Computed formation energy, elastic constant C11 and elastic constant C12 for crystals that contain aluminium

The table we put together listed the formation energy, elastic constant C11 and elastic constant C12 of 9 crystals that contain aluminium, all calculated with SevenNet-0 in SevenNet.

| crystal | formation energy (eV/atom) | C11 (GPa) | C12 (GPa) |
|---|---|---|---|
| ZrAlCuAg (P4mm) | -0.206 | 86.90 | 89.20 |
| Al3Ga2BiAs4 (R3m) | -0.334 | 90.50 | 40.53 |
| AlP (wurtzite) | -0.650 | 129.24 | 69.49 |
| Al5CuWMo (P4/mmm) | -0.219 | 152.89 | 156.33 |
| Zr10Al3P3 (P-62m) | -0.745 | 157.14 | 104.10 |
| MnAlSi (P4/nmm) | -0.376 | 160.39 | 82.70 |
| ScAl4BN6 (P3m1) | -1.235 | 209.75 | 230.87 |
| Sc2AlGaO6 (R3) | -2.981 | 321.44 | 156.70 |
| ScAlO3 (R3) | -3.250 | 350.99 | 131.84 |

We saw formation energy run against elastic constant C11 in the main, so that a higher elastic constant C11 usually went with a lower formation energy. One exception was Al5CuWMo against Al3Ga2BiAs4. Al5CuWMo had the higher elastic constant C11 (152.89 GPa against 90.50 GPa), yet its formation energy was higher, -0.219 eV/atom against -0.334 eV/atom. The 3 crystals that contain scandium had a mean elastic constant C11 of 294.06 GPa, compared with 129.51 GPa for the others.